r2SCAN+rVV10 calculations in VASP 6.6.1 supply the mean nearest-neighbour distance, density and lattice parameter c for the 6 crystals with the wurtzite structure that contain nitrogen of this table.

\begin{tabular}{lrrr}
\hline
crystal & mean nearest-neighbour distance (Å) & density (g/cm³) & c (Å) \\
\hline
BN & 1.561 & 3.49 & 4.21 \\
AlN & 1.885 & 3.29 & 4.97 \\
GaN & 1.945 & 6.12 & 5.18 \\
TaN & 1.965 & 12.51 & 6.10 \\
WN & 1.995 & 14.13 & 6.44 \\
InN & 2.158 & 6.89 & 5.71 \\
\hline
\end{tabular}

The density ranges from 3.29 g/cm³ for AlN to 14.13 g/cm³ for WN. Where the lattice parameter c is larger, the density is usually higher as well. One exception is AlN. It has a larger lattice parameter c than BN, 4.97 Å against 4.21 Å, but a lower density, 3.29 g/cm³ against 3.49 g/cm³. Going down the group in BN 3.49 g/cm³, AlN 3.29 g/cm³, GaN 6.12 g/cm³, InN 6.89 g/cm³, the density does not change in one direction.